# Minimum direct gap and formation energy across crystals of two elements

The 15 crystals of two elements in the table below are compared by their minimum direct gap and formation energy. Every entry is a calculated value, obtained with r2SCAN as implemented in the unnamed plane-wave code.

| crystal | minimum direct gap (eV) | formation energy (eV/atom) |
|---|---|---|
| Nb2O5 (P2/m) | 2.92 | -2.862 |
| ScN (zinc blende) | 2.83 | -1.853 |
| MgSe (wurtzite) | 3.35 | -1.472 |
| SnO2 (I-42d) | 2.96 | -1.405 |
| TaN (I4_1md) | 1.06 | -1.296 |
| Si3N4 (P31c) | 5.40 | -1.279 |
| Mg3P2 (Ia-3) | 1.97 | -0.823 |
| AlSe (Pnnm) | 1.92 | -0.768 |
| PbS (rock salt) | 0.69 | -0.692 |
| ZnTe (P6_3mc) | 1.79 | -0.562 |
| FeTe2 (Pnnm) | 0.91 | -0.066 |
| Ge3N4 (Fd-3m) | 2.71 | -0.056 |
| SiGe (Pmma) | 0.80 | 0.010 |
| SiGe3 (P-6m2) | 0.40 | 0.027 |
| Si5Sn (P3m1) | 0.69 | 0.111 |

The table points to an inverse tendency: the formation energy mostly declines as the minimum direct gap grows. The tendency does not hold everywhere. For Si3N4, the minimum direct gap is 5.40 eV, above the 2.83 eV of ScN, but the formation energy of Si3N4, -1.279 eV/atom, is higher than that of ScN, -1.853 eV/atom. The 3 crystals that contain germanium have a mean formation energy of -0.006 eV/atom, the others one of -1.081 eV/atom. The spread in formation energy is bounded by Nb2O5, at -2.862 eV/atom, and Si5Sn, at 0.111 eV/atom. Similar minimum direct gaps of 2.92 eV and 2.96 eV conceal a clear difference in formation energy between Nb2O5 and SnO2: -2.862 eV/atom compared with -1.405 eV/atom.